### Crystals of two elements, calculated elastic constant C11, Young's modulus and bulk modulus

Listed here are 8 crystals of two elements and their elastic constant C11, Young's modulus and bulk modulus, each value calculated by VASP with SG4.

```
crystal,structure,C11 (GPa),Young's modulus (GPa),bulk modulus (GPa)
Be2C,antifluorite,580.51,517.7,207.5
TeO3,R-3c,199.90,225.5,97.1
Mg2C,antifluorite,287.22,194.8,96.2
InO,I4/mmm,108.32,60.2,91.0
HgS,zinc blende,70.14,42.9,59.4
InAs,zinc blende,78.27,66.7,56.2
HgSe,zinc blende,60.50,38.8,50.7
InSb,zinc blende,60.77,52.0,43.0
```

Bulk modulus tends to be higher where elastic constant C11 is higher. Compare Mg2C and TeO3. Mg2C has a higher elastic constant C11 (287.22 GPa vs 199.90 GPa), but its bulk modulus is lower: 96.2 GPa vs 97.1 GPa. The bulk modulus of Be2C, 207.5 GPa, is the highest in the table. That of InSb, 43.0 GPa, is the lowest.